I calculated the elastic constant C11, density and product of resistivity and mean free path of 13 crystals that contain iridium with PBEsol in the unnamed code. The results are in the table.

```
crystal             C11 (GPa)  density (g/cm³)  resistivity × mean free path (×10⁻¹⁶ Ω m²)
ScIrSi3 (I4mm)            178              6.7                                        19.4
Al3NiIrRu (P3m1)          358              9.4                                        13.5
TaAlNiIr (P4mm)           372             13.9                                         9.4
Ir3Si (Cu3Au type)        475             18.4                                         8.4
ZrTiIrMo (F-43m)          354             11.0                                         8.0
Cu2AgIr (P3m1)            335             13.1                                         7.7
CuAgRhIr (P3m1)           387             13.8                                         7.7
VIrRuGe (P4mm)            445             12.8                                         7.4
NbCu2Ir (P4/mmm)          295             12.5                                         7.0
CuIr (P-3m1)              473             16.3                                         6.7
Ag2PtIr (P4/mmm)          332             16.1                                         6.4
AgRhIr2 (P3m1)            513             17.0                                         5.9
NiIr3 (P4/mmm)            637             20.0                                         4.8
```

Crystals with a higher density mostly have a higher elastic constant C11 as well, though not without exceptions. Ag2PtIr and VIrRuGe go against this. The density of Ag2PtIr is higher (16.1 g/cm³ against 12.8 g/cm³), but its elastic constant C11 is lower (332 GPa against 445 GPa).